**Formation energy and density for a set of crystals of three elements**

For each of 10 crystals of three elements, the table gives formation energy and density. Values are results of PBEsol calculations carried out with GPAW.

| crystal | structure | formation energy (eV/atom) | density (g/cm³) |
|---|---|---|---|
| CaFe2P2 | I4/mmm | -0.9352 | 5.09 |
| CrAl2B2 | Imm2 | 0.0896 | 3.71 |
| NbPtSi | half-Heusler | -0.4088 | 9.99 |
| Ni2RuGe | Heusler | 0.0608 | 10.05 |
| Si9Ge2C | P3m1 | 0.1937 | 2.99 |
| K2NiF4 | I4/mmm | -2.3147 | 3.40 |
| Sn3SeS2 | Immm | -0.4492 | 5.65 |
| Ba2ZrTe4 | I4/mmm | -1.2844 | 5.56 |
| InB2P3 | Imm2 | -0.1262 | 4.20 |
| W3Si4Ge2 | C2/m | -0.2884 | 10.73 |

Si9Ge2C has the highest formation energy in this set (0.1937 eV/atom). The lowest value is that of K2NiF4 (-2.3147 eV/atom). Sorting the crystals by density gives no systematic ordering of the formation energy.